### Table of elastic constant C11 and Young's modulus for crystals of space group P3m1

The table below lists the elastic constant C11 and Young's modulus of 14 crystals of space group P3m1, calculated with PET-OMat-S in UPET 0.3.1.

```
crystal      C11 (GPa)  Young's modulus (GPa)
CsNaNbSe2         42.3                     23
Zn2HgTe2Se        62.6                     28
Cd2TeS            60.8                     37
Hg6TeSeS4         61.6                     39
Mg2Hg4SeS5        71.4                     44
ZnCd5Se3S3        69.8                     45
Mg3Hg3SeS5        75.1                     47
Zn5HgTeSe5        78.1                     58
In6SbAsP2N2       86.4                     61
GaIn2AsN2        127.9                     91
MgZn3Cd2O6       150.5                     92
Co5Ni2Pt3        371.9                    177
ZrNb2Mo3N6       366.3                    180
HfMo2CN2         455.2                    235
```

At 235 GPa, HfMo2CN2 has the highest Young's modulus in the table, and CsNaNbSe2, at 23 GPa, has the lowest. In most cases, a crystal with a higher Young's modulus than another also has the higher elastic constant C11 of the two. The tendency does not hold for Cd2TeS and Zn2HgTe2Se: Cd2TeS has the higher Young's modulus of the two, 37 GPa against 28 GPa, but its elastic constant C11, 60.8 GPa, is lower than that of Zn2HgTe2Se, 62.6 GPa. The 7 crystals that contain selenium have a mean Young's modulus of 41 GPa, compared with 125 GPa for the rest. Calculations of this kind do not show whether all of these crystals can be made, and some of them exist only on paper.